Band gaps of crystals that contain bismuth

Listed below are the band gaps of 9 crystals that contain bismuth, as calculated with PW91 in FLEUR. These calculations start from structures that had already been relaxed with PBE+D3(BJ). Unlike the other columns, the mean atomic mass was not calculated but taken from the formula.

```json
[
  {"crystal": "BiSCl", "structure": "Pnma", "band gap (eV)": 1.781, "mean atomic mass (u)": 92.16},
  {"crystal": "Bi2SeSCl2", "structure": "Pmc2_1", "band gap (eV)": 1.696, "mean atomic mass (u)": 99.98},
  {"crystal": "Bi2TeSeS", "structure": "R3m", "band gap (eV)": 0.222, "mean atomic mass (u)": 131.32},
  {"crystal": "BiSbTe2S", "structure": "R3m", "band gap (eV)": 0.183, "mean atomic mass (u)": 123.60},
  {"crystal": "Bi2Se3", "structure": "R-3m", "band gap (eV)": 0.160, "mean atomic mass (u)": 130.97},
  {"crystal": "TaBi2SbI2", "structure": "P-6m2", "band gap (eV)": 0.000, "mean atomic mass (u)": 162.41},
  {"crystal": "NbBi2SbI2", "structure": "P-6m2", "band gap (eV)": 0.000, "mean atomic mass (u)": 147.74},
  {"crystal": "BiSe", "structure": "P-3m1", "band gap (eV)": 0.000, "mean atomic mass (u)": 143.98},
  {"crystal": "BiAsTe2", "structure": "P3m1", "band gap (eV)": 0.000, "mean atomic mass (u)": 134.78}
]
```

As a tendency, band gap drops as mean atomic mass grows. Entries with a higher mean atomic mass generally show a smaller band gap. For Bi2TeSeS and BiSbTe2S the tendency is reversed: mean atomic mass 131.32 u against 123.60 u, band gap 0.222 eV against 0.183 eV, so Bi2TeSeS has the higher mean atomic mass but the larger band gap. The 4 crystals that contain sulfur have a mean band gap of 0.970 eV. For the others, the mean is 0.032 eV.